### Density, formation energy and mean nearest-neighbour distance for a set of crystals of space group Cmmm that contain platinum

For this exercise I calculated the density, formation energy and mean nearest-neighbour distance of 14 crystals of space group Cmmm that contain platinum with PBEsol, running VASP 6.6.1, and collected the results in the table below. Unlike the other columns, the mean atomic mass needs no calculation beyond the formula.

| crystal | density (g/cm³) | formation energy (eV/atom) | mean atomic mass (u) | mean nearest-neighbour distance (Å) |
|---|---|---|---|---|
| Pt3Rh | 19.515 | 0.0006 | 172.0 | 2.7453 |
| TiPt2 | 16.279 | -0.8892 | 146.0 | 2.7172 |
| MnPt7 | 19.962 | -0.1563 | 177.6 | 2.7146 |
| CuPt3 | 18.949 | -0.1187 | 162.2 | 2.7094 |
| CrPt5 | 19.512 | -0.1676 | 171.2 | 2.6968 |
| LaCuPt4 | 15.456 | -0.6838 | 163.8 | 2.6796 |
| MnNi2Pd2Pt3 | 14.856 | -0.1042 | 121.3 | 2.6595 |
| AlIn3Pt2 | 10.291 | -0.5495 | 126.9 | 2.6478 |
| Fe2NiPt | 12.425 | -0.1125 | 91.4 | 2.5624 |
| Al6NiPt2Ru3 | 9.527 | -0.8400 | 76.2 | 2.5494 |
| ScNi2Pt3 | 13.658 | -0.5042 | 124.6 | 2.5447 |
| Al4Ni3Pt | 8.021 | -0.7480 | 59.9 | 2.5036 |
| La4CuPtO8 | 7.799 | -2.6945 | 67.3 | 2.1972 |
| PtRhO4 | 9.506 | -0.7524 | 60.3 | 1.9603 |

The largest mean nearest-neighbour distance in the table belongs to Pt3Rh (2.7453 Å), the smallest to PtRhO4 (1.9603 Å). A higher density tends to come with a larger mean nearest-neighbour distance here, although the pattern is not strict. There are exceptions, such as CrPt5 and TiPt2: CrPt5 has the higher density (19.512 g/cm³ against 16.279 g/cm³), yet its mean nearest-neighbour distance is smaller (2.6968 Å against 2.7172 Å). ScNi2Pt3 and AlIn3Pt2 do not follow the tendency either: ScNi2Pt3 has the higher density (13.658 g/cm³ against 10.291 g/cm³), yet its mean nearest-neighbour distance is smaller (2.5447 Å against 2.6478 Å).